Listed here are 17 boron interstitials with their defect formation energy, maximum shift of a host atom and density of states near the Fermi level, as calculated with PBEsol in the unnamed code.

| crystal | crystal structure | defect | defect formation energy (eV) | max. shift of a host atom (Å) | DOS within 0.4 eV of the Fermi level (states/eV per atom) |
|---|---|---|---|---|---|
| ZrH2 | I4/mmm | B interstitial, cell of 25 atoms | 1.71 | 0.09 | 0.261 |
| ZrAs | P6_3/mmc | B interstitial, cell of 33 atoms | 2.03 | 0.12 | 0.414 |
| RuB2 | Pmmn | B interstitial, cell of 25 atoms | 2.82 | 0.14 | 0.276 |
| TiSi | Pnma | B interstitial, cell of 33 atoms | 1.31 | 0.23 | 0.421 |
| LiZnPt6 | P4/mmm | B interstitial, cell of 33 atoms | 0.59 | 0.25 | 0.693 |
| NiRu | R-3m | B interstitial, cell of 33 atoms | -0.32 | 0.28 | 1.331 |
| HfTiSi3Ge | C2 | B interstitial, cell of 37 atoms | 0.64 | 0.31 | 0.295 |
| GaFe3Ge2 | P6/mmm | B interstitial, cell of 37 atoms | 2.23 | 0.31 | 0.681 |
| CuIr | R-3m | B interstitial, cell of 33 atoms | 0.01 | 0.39 | 0.873 |
| Hf5C2N3 | R-3m | B interstitial, cell of 31 atoms | 3.36 | 0.49 | 0.238 |
| Ta4Co3 | P6/mmm | B interstitial, cell of 29 atoms | 0.32 | 0.55 | 0.922 |
| Li | fcc | B interstitial, cell of 37 atoms | 1.84 | 0.69 | 0.464 |
| Ti3PtSi4 | Pm | B interstitial, cell of 33 atoms | 0.42 | 0.86 | 0.531 |
| ThRu2B2 | Fddd | B interstitial, cell of 31 atoms | 1.47 | 0.87 | 0.406 |
| NiTe | NiAs type | B interstitial, +0.5% biaxial strain in the (0001) plane, cell of 33 atoms | 2.78 | 1.02 | 0.598 |
| Co9Ge4B2 | I-42m | B interstitial, cell of 31 atoms | 0.49 | 1.09 | 0.876 |
| Ti2WMoH2 | Cm | B interstitial, cell of 25 atoms | 0.55 | 1.35 | 0.534 |

- No crystal here exceeds the density of states near the Fermi level of the B interstitial in NiRu, which is 1.331 states/eV per atom, and none falls below that of the B interstitial in Hf5C2N3, which is 0.238 states/eV per atom.
- I see a general tendency for the defect formation energy to be lower in crystals whose density of states near the Fermi level is higher.
- The tendency does not hold for the B interstitial in NiTe and the B interstitial in HfTiSi3Ge: with 0.598 states/eV per atom the density of states near the Fermi level of the B interstitial in NiTe is higher than the 0.295 states/eV per atom of the B interstitial in HfTiSi3Ge, while the defect formation energy of the B interstitial in NiTe, 2.78 eV, is higher than that of the B interstitial in HfTiSi3Ge, 0.64 eV.
- A near match in density of states near the Fermi level (0.693 states/eV per atom for the B interstitial in LiZnPt6, 0.681 states/eV per atom for the B interstitial in GaFe3Ge2) does not bring a match in defect formation energy, which is 0.59 eV and 2.23 eV respectively.

Defect energies in this entry are for neutral defects whose atoms are exchanged with the pure elements.